Defect formation energy, outward shift of the neighbours and density of states near the Fermi level of oxygen vacancies

For 9 oxygen vacancies I calculated the defect formation energy, outward shift of the neighbours and density of states near the Fermi level with PBEsol, using Quantum ESPRESSO. The results are in the table.

| crystal | crystal structure | defect | defect formation energy (eV) | mean outward shift of neighbours (Å) | DOS within 0.4 eV of the Fermi level (states/eV per atom) |
|---|---|---|---|---|---|
| CrO2 | P4_2/mnm | O vacancy, cell of 23 atoms | 3.397 | 0.182 | 0.359 |
| ReW2O9 | Cmmm | O vacancy (site 2 of 4), cell of 23 atoms | 4.413 | 0.179 | 0.318 |
| Sr2TiNbO6 | P4/mmm | O vacancy (next to 2 Ti), cell of 29 atoms | 6.069 | 0.062 | 0.315 |
| BaNb3O6 | R3m | O vacancy, cell of 29 atoms | 5.246 | 0.023 | 0.447 |
| Ti3NbO8 | Pmm2 | O vacancy (site 5 of 6), cell of 23 atoms | 5.462 | 0.022 | 0.433 |
| Ba2ZrTaO6 | P4/mmm | O vacancy (next to 2 Zr), cell of 29 atoms | 6.609 | -0.021 | 0.248 |
| RuWO4 | Cmmm | O vacancy (next to 2 Ru and 1 W), cell of 23 atoms | 4.227 | -0.028 | 0.482 |
| IrO2 | Cmmm | O vacancy (site 1 of 2), +1% biaxial strain in the (110) plane, cell of 23 atoms | 3.674 | -0.076 | 0.498 |
| IrRu3O8 | C2/m | O vacancy (site 3 of 3), cell of 23 atoms | 3.880 | -0.084 | 0.601 |

There was a general tendency for a higher density of states near the Fermi level to go with a smaller outward shift of the neighbours. The O vacancy in CrO2 and the O vacancy in Ba2ZrTaO6 did not fit this. The density of states near the Fermi level of the O vacancy in CrO2 was higher (0.359 states/eV per atom against 0.248 states/eV per atom), but its outward shift of the neighbours was larger, 0.182 Å against -0.021 Å. Of all the crystals in the table, the O vacancy in CrO2 came out with the largest outward shift of the neighbours, 0.182 Å, while the O vacancy in IrRu3O8 came out with the smallest outward shift of the neighbours, -0.084 Å.